The table lists the calculated elastic constant C44, Young's modulus and c-axis product of resistivity and mean free path of 12 crystals of space group P4/mmm. All values were obtained with PBEsol in the unnamed plane-wave code.

<table>
<tr><th>crystal</th><th>C44 (GPa)</th><th>Young's modulus (GPa)</th><th>c-axis product of resistivity and mean free path (×10⁻¹⁶ Ω m²)</th></tr>
<tr><td>NiAuSn4</td><td>5.43</td><td>37.05</td><td>10.614</td></tr>
<tr><td>InCuAu2</td><td>45.18</td><td>73.80</td><td>8.298</td></tr>
<tr><td>MgZn2Cu</td><td>68.88</td><td>88.97</td><td>10.395</td></tr>
<tr><td>Al3Ag</td><td>40.27</td><td>111.87</td><td>10.264</td></tr>
<tr><td>Ta2AlRu3</td><td>106.32</td><td>240.29</td><td>60.910</td></tr>
<tr><td>MgNbPt2</td><td>118.90</td><td>245.34</td><td>12.449</td></tr>
<tr><td>MgTaPt2</td><td>118.06</td><td>245.94</td><td>11.075</td></tr>
<tr><td>NbNi2Rh</td><td>149.54</td><td>312.96</td><td>37.045</td></tr>
<tr><td>NbMoGe4</td><td>163.67</td><td>314.51</td><td>54.714</td></tr>
<tr><td>TaCo2Rh</td><td>198.41</td><td>391.02</td><td>9.298</td></tr>
<tr><td>Rh2WMo</td><td>206.39</td><td>426.45</td><td>8.810</td></tr>
<tr><td>ZrVC2</td><td>164.54</td><td>444.64</td><td>7.847</td></tr>
</table>

The c-axis product of resistivity and mean free path ranges from 7.847 ×10⁻¹⁶ Ω m² for ZrVC2 to 60.910 ×10⁻¹⁶ Ω m² for Ta2AlRu3. The table shows no clear relation between the c-axis product of resistivity and mean free path and the Young's modulus. Averaged over the 3 crystals that contain niobium, the c-axis product of resistivity and mean free path is 34.736 ×10⁻¹⁶ Ω m². For the remaining crystals it is 15.279 ×10⁻¹⁶ Ω m².